Lattice parameter a, longitudinal speed of sound and formation energy of crystals of space group F-43m that contain selenium

For 12 crystals of space group F-43m that contain selenium we compute the lattice parameter a, longitudinal speed of sound and formation energy with PET-OMat-S, using UPET 0.3.1, and collect the results in the table below.

\begin{tabular}{lrrr}
\hline
crystal & a (Å) & longitudinal speed of sound (km/s) & formation energy (eV/atom) \\
\hline
LiScCo4Se8 & 10.348 & 3.773 & -0.541 \\
LiInCo4Se8 & 10.379 & 3.872 & -0.416 \\
Al4GaHgSe8 & 10.966 & 4.093 & -0.659 \\
InMo4Se8 & 10.420 & 4.106 & -0.568 \\
LiAlCo4Se8 & 10.210 & 4.351 & -0.471 \\
VAl4HgSe8 & 10.876 & 4.369 & -0.640 \\
ZnCr4NiSe8 & 10.452 & 4.389 & -0.517 \\
MnAl4HgSe8 & 10.891 & 4.398 & -0.680 \\
MgCr4CuSe8 & 10.588 & 4.426 & -0.602 \\
Sc4MnZnSe8 & 11.117 & 4.482 & -1.372 \\
AlMo4Se8 & 10.265 & 4.510 & -0.650 \\
MgSc4ZnSe8 & 11.162 & 4.516 & -1.485 \\
\hline
\end{tabular}

LiInCo4Se8 shows the highest formation energy in the table (-0.416 eV/atom), while MgSc4ZnSe8 shows the lowest (-1.485 eV/atom). A higher formation energy tends to go with a smaller lattice parameter a in this table.

Compare ZnCr4NiSe8 with AlMo4Se8. The formation energy of ZnCr4NiSe8 is higher (-0.517 eV/atom against -0.650 eV/atom), while its lattice parameter a is larger (10.452 Å against 10.265 Å). The mean formation energy is -1.133 eV/atom among the 3 crystals that contain scandium and -0.578 eV/atom among the others.